## Formation energy and net spin moment per atom for a set of crystals that contain selenium

Listed are 7 crystals that contain selenium together with their formation energy and net spin moment per atom. The numbers come from calculations with PBE+D3(BJ), run in VASP 6.6.1. No calculation is behind the mean atomic mass. It is fixed by the composition given in the formula.

| crystal | formation energy (eV/atom) | mean atomic mass (u) | net moment per atom (μB) |
|---|---|---|---|
| VTeSe | -0.492 | 85.8 | 0.272 |
| NbV3Se4S4 | -0.882 | 57.5 | 0.220 |
| VSn2Te3SeS2 | -0.302 | 90.5 | 0.143 |
| Ti3V2Se8S2 | -0.993 | 62.8 | 0.116 |
| VW3Se6S2 | -0.680 | 95.0 | 0.072 |
| ReTeSe | 0.073 | 130.9 | 0.033 |
| ReW2MoSe8 | -0.466 | 106.8 | 0.022 |

The net spin moment per atom spans a range from 0.022 μB for ReW2MoSe8 up to 0.272 μB for VTeSe, which mark the smallest and largest values in the set. The net spin moment per atom mostly runs against the mean atomic mass. Crystals whose mean atomic mass is higher generally show a smaller net spin moment per atom. A case that breaks the pattern is VTeSe. Its mean atomic mass of 85.8 u is higher than the 57.5 u of NbV3Se4S4, and yet its net spin moment per atom, at 0.272 μB, is larger than the 0.220 μB of NbV3Se4S4.